We report the outward shift of the neighbours, maximum shift of a host atom, defect formation energy and maximum gap near the Fermi level of 10 point defects in crystals that contain boron, calculated at the PBEsol level with the unnamed code.

<table>
<tr><th>crystal</th><th>crystal structure</th><th>defect</th><th>mean outward shift of neighbours (Å)</th><th>max. shift of a host atom (Å)</th><th>defect formation energy (eV)</th><th>max. gap near the Fermi level (eV)</th></tr>
<tr><td>Sr2MgB2S6</td><td>C2/m</td><td>S vacancy (3-fold site), cell of 32 atoms</td><td>0.02</td><td>0.70</td><td>3.46</td><td>1.315</td></tr>
<tr><td>Sc3Al3GaIn4BN12</td><td>P3</td><td>N vacancy (site 1 of 8), cell of 23 atoms</td><td>0.51</td><td>0.51</td><td>3.90</td><td>0.675</td></tr>
<tr><td>BaInBO3F2</td><td>P-62c</td><td>B vacancy, cell of 47 atoms</td><td>0.07</td><td>0.41</td><td>10.72</td><td>2.601</td></tr>
<tr><td>FeBO3</td><td>R-3c</td><td>B-on-Fe antisite, cell of 40 atoms</td><td>-0.07</td><td>0.34</td><td>-0.33</td><td>0.713</td></tr>
<tr><td>Mg3BN3</td><td>P4/mmm</td><td>B vacancy, cell of 55 atoms</td><td>0.29</td><td>0.29</td><td>5.07</td><td>0.629</td></tr>
<tr><td>GaBAs2</td><td>R3m</td><td>As-on-Ga antisite, cell of 28 atoms</td><td>0.12</td><td>0.28</td><td>1.89</td><td>0.260</td></tr>
<tr><td>AlBN2</td><td>Pmc2_1</td><td>N vacancy (next to 2 Al and 2 B), cell of 63 atoms</td><td>0.01</td><td>0.27</td><td>4.60</td><td>1.825</td></tr>
<tr><td>AlInBAs3</td><td>Imm2</td><td>Al-on-In antisite, cell of 30 atoms</td><td>-0.13</td><td>0.16</td><td>-0.74</td><td>0.314</td></tr>
<tr><td>RbBF4</td><td>Cmcm</td><td>F vacancy (site 2 of 2), cell of 35 atoms</td><td>-0.07</td><td>0.16</td><td>6.51</td><td>5.153</td></tr>
<tr><td>GaBO3</td><td>R-3c</td><td>Ga vacancy, cell of 39 atoms</td><td>0.13</td><td>0.14</td><td>10.24</td><td>4.242</td></tr>
</table>

Of the crystals considered, the F vacancy in RbBF4 has the largest maximum gap near the Fermi level, at 5.153 eV, whereas the As-on-Ga antisite in GaBAs2 has the smallest, at 0.260 eV. On the whole, the data show a positive tendency, with a larger maximum gap near the Fermi level mostly found alongside a higher defect formation energy. One exception is the B vacancy in Mg3BN3 relative to the S vacancy in Sr2MgB2S6. The defect formation energy is 5.07 eV for the B vacancy in Mg3BN3 and 3.46 eV for the S vacancy in Sr2MgB2S6, but the maximum gap near the Fermi level of the B vacancy in Mg3BN3, 0.629 eV, is smaller than the 1.315 eV of the S vacancy in Sr2MgB2S6. The defects considered are neutral, with formation energies referenced to exchange of atoms with the elemental phases.